**Crystals that contain barium, calculated bulk modulus, formation energy and maximum zone-centre phonon frequency without LO shift**

For 8 crystals that contain barium, the bulk modulus, formation energy and maximum zone-centre phonon frequency without LO shift were computed at the PBEsol level in Quantum ESPRESSO and are listed here.

```
crystal                    bulk modulus (GPa)  formation energy (eV/atom)  max. phonon at Γ, no LO shift (cm⁻¹)
BaSrTiO4 (I4mm)                        123.79                     −3.1199                                547.18
BaCdF4 (R-3m)                           79.13                     −2.9613                                335.37
BaSr2O3 (P-3m1)                         87.16                     −2.7284                                425.11
Ba2ZrPbO6 (I4/m)                       140.90                     −2.6045                                715.93
Ba2MgWSe6 (Fm-3m)                       57.33                     −1.0321                                275.14
BaScGeH (P-6m2)                         49.88                     −0.6039                                747.33
Ba2ZnN2 (I4/mmm)                        59.90                     −0.5340                                647.35
CsBaH3 (cubic perovskite)               17.08                     −0.3094                                982.34
```

There was a general trend in the table for the bulk modulus to be lower when the formation energy was higher. Ba2ZrPbO6 and BaCdF4 went against the tendency. The formation energy was higher for Ba2ZrPbO6 (−2.6045 eV/atom) than for BaCdF4 (−2.9613 eV/atom), while the bulk modulus of Ba2ZrPbO6 (140.90 GPa) was higher than that of BaCdF4 (79.13 GPa).